# Defect formation energy, outward shift of the neighbours and maximum shift of a host atom for a set of germanium vacancies

Each row gives one of 12 germanium vacancies. The columns hold the defect formation energy, outward shift of the neighbours and maximum shift of a host atom, as calculated with SevenNet-l3i5 in SevenNet.

| crystal | crystal structure | defect | defect formation energy (eV) | mean outward shift of neighbours (Å) | max. shift of a host atom (Å) |
|---|---|---|---|---|---|
| Ge7Pb | P3m1 | Ge vacancy (site 4 of 7), cell of 31 atoms | −0.04 | −0.6 | 2.15 |
| Si3Ge2Sn | Imm2 | Ge vacancy (next to 2 Ge and 2 Si), cell of 29 atoms | 1.10 | −0.6 | 2.12 |
| Ge7Sn | Amm2 | Ge vacancy (site 2 of 5), cell of 31 atoms | 1.25 | −0.5 | 1.94 |
| SiGe | P-3m1 | Ge vacancy (next to 4 Ge), −1.2% biaxial strain in the (0001) plane, cell of 31 atoms | 1.02 | −0.4 | 0.40 |
| SiGe7 | P3m1 | Ge vacancy (site 4 of 7), cell of 31 atoms | 1.56 | −0.3 | 0.37 |
| Si2Ge3Sn | Imm2 | Ge vacancy (next to 2 Ge and 2 Si), cell of 29 atoms | 2.22 | −0.3 | 0.50 |
| Si3Ge | P3m1 | Ge vacancy (site 1 of 3), cell of 47 atoms | 2.46 | −0.3 | 0.30 |
| SiGe5N8 | Pm | Ge vacancy (site 2 of 5), cell of 27 atoms | 9.05 | 0.0 | 0.15 |
| Si2GeN4 | Cc | Ge vacancy, cell of 27 atoms | 7.81 | 0.1 | 0.12 |
| SiGeO4 | Cmmm | Ge vacancy, +2% biaxial strain in the (001) plane, cell of 23 atoms | 10.70 | 0.1 | 0.12 |
| SiGe2SnO8 | Cmmm | Ge vacancy, cell of 23 atoms | 10.27 | 0.1 | 0.18 |
| Zr3Ge3N8 | R3 | Ge vacancy, cell of 27 atoms | 4.24 | 0.2 | 1.02 |

The mean maximum shift of a host atom is 0.47 Å for the 9 crystals that contain silicon. It is 1.70 Å for the remaining ones. Where the maximum shift of a host atom is larger, the defect formation energy is mostly lower. Compare the Ge vacancy in Zr3Ge3N8 with the Ge vacancy in SiGe7. The maximum shift of a host atom of the Ge vacancy in Zr3Ge3N8 is larger, at 1.02 Å versus 0.37 Å. Its defect formation energy, at 4.24 eV versus 1.56 eV, is higher all the same. The Ge vacancy in Ge7Sn too goes against the tendency when set beside the Ge vacancy in SiGe. It has the larger maximum shift of a host atom of the two, 1.94 Å compared with 0.40 Å for the Ge vacancy in SiGe. Its defect formation energy, 1.25 eV, is higher than the 1.02 eV found for the Ge vacancy in SiGe.

All defects here carry no charge. Atoms are exchanged with the pure elements in computing their energies.